Change in volume per atom, gap between filled and empty levels, maximum atomic spin moment and distance to the site's neighbours of point defects in crystals that contain vanadium

Calculations with PBEsol in the unnamed code provided the change in volume per atom, gap between filled and empty levels, maximum atomic spin moment and distance to the site's neighbours of the 11 point defects in crystals that contain vanadium in the table.

| crystal | crystal structure | defect | change in volume (%) | gap between filled and empty levels (eV) | max. spin moment of an atom (μB) | mean distance to neighbours (Å) |
|---|---|---|---|---|---|---|
| V2Mn2O7 | C2/m | Zr-doped, cell of 33 atoms | 2.284 | 0.000 | 3.6 | 1.97 |
| NaV3O8 | P2_1/m | 16.7% Hf | 4.484 | 0.000 | 0.4 | 2.02 |
| Lu2NbVO8 | I-4 | Ti-doped, cell of 24 atoms | -4.085 | 0.000 | 0.2 | 2.18 |
| ZrVF6 | Fm-3m | Ti-doped, cell of 32 atoms | 0.553 | 0.000 | 2.1 | 2.02 |
| CaV2O5 | Pmmn | S-doped, cell of 32 atoms | 2.976 | 0.028 | 0.9 | 2.10 |
| LiVMnO4 | Cmcm | 6.25% N | -1.427 | 0.045 | 3.7 | 1.79 |
| V2O5 | Pmmn | Zr-doped, cell of 28 atoms | -2.531 | 0.198 | 0.4 | 2.04 |
| LuVO4 | I4_1/amd | 12.5% P | 12.803 | 0.203 | 0.4 | 2.18 |
| Sr3V2O8 | R-3m | 8.33% In | -0.366 | 0.256 | 0.2 | 2.72 |
| Ta3VO10 | Pm | 2.5% N | 0.307 | 0.402 | 0.6 | 1.98 |
| ScVO4 | I4_1/a | Cd-doped, cell of 24 atoms | 11.945 | 0.706 | 0.6 | 2.31 |

For most pairs of crystals in the table, the one with the larger distance to the site's neighbours has the smaller maximum atomic spin moment. An exception is S-doped CaV2O5: its distance to the site's neighbours is larger than that of NaV3O8 with 16.7% Hf (2.10 Å against 2.02 Å), yet its maximum atomic spin moment is larger (0.9 μB against 0.4 μB). For Ti-doped ZrVF6 and Zr-doped V2O5, the distance to the site's neighbours differs only slightly (2.02 Å against 2.04 Å), whereas the maximum atomic spin moment differs considerably (2.1 μB against 0.4 μB).